For 6 crystals that contain bismuth, we calculated the densities of states near the Fermi level with PBEsol, using FLEUR MaX-R8.1. The results are collected in the table. Before these calculations, the structures had been relaxed with another method, PBE. Unlike the other columns, the mean atomic mass comes straight from the formula and not from the calculations.

```
crystal                mean atomic mass (u)  DOS within 0.2 eV of the Fermi level (states/eV per atom)
LuPtBi (half-Heusler)                193.01                                                        0.1
Sr2AlCdBi4 (I-4m2)                   143.82                                                        0.2
CaBiI (Fmmm)                         125.32                                                        0.3
CuAg2Bi (Pmm2)                       122.07                                                        0.4
Cu3Ag3Bi2 (Pmm2)                     116.53                                                        0.4
AlInBi2 (Pmmm)                       139.94                                                        0.4
```

Crystals with a higher mean atomic mass tend to have a lower density of states near the Fermi level. Not every pair fits. Take AlInBi2 (mean atomic mass 139.94 u, density of states near the Fermi level 0.4 states/eV per atom) and CaBiI (mean atomic mass 125.32 u, density of states near the Fermi level 0.3 states/eV per atom): AlInBi2 has the higher mean atomic mass, yet its density of states near the Fermi level is higher.